## Maximum atomic spin moments in a set of crystals of two elements

This table presents the maximum atomic spin moments of 6 crystals of two elements. The values were computed with r2SCAN using the unnamed plane-wave code. The atomic positions and cell shapes had been optimized beforehand with LDA. Unlike the other columns, the mean atomic mass is determined by the formula alone and was not calculated.

| crystal | mean atomic mass (u) | max. spin moment of an atom (μB) |
|---|---|---|
| MnO2 (Pnma) | 29 | 2.483 |
| Cr2S3 (R-3) | 40 | 2.458 |
| Cr2Se3 (R-3) | 68 | 2.643 |
| Sm2S3 (Pnma) | 79 | 5.172 |
| Cr2Te3 (R-3) | 97 | 2.930 |
| FeIr (R-3m) | 124 | 2.901 |

At the upper end of the range of maximum atomic spin moments stands Sm2S3 with 5.172 μB, and at the lower end Cr2S3 with 2.458 μB. As a rule, those crystals whose maximum atomic spin moment is larger also have a mean atomic mass that is higher. Not every pair follows the trend. Sm2S3, whose maximum atomic spin moment is larger than that of FeIr (5.172 μB versus 2.901 μB), has a mean atomic mass of 79 u, which is lower than the 124 u found for FeIr. A steady rise in the maximum atomic spin moment is seen down the group in the series Cr2S3 2.458 μB, Cr2Se3 2.643 μB, Cr2Te3 2.930 μB.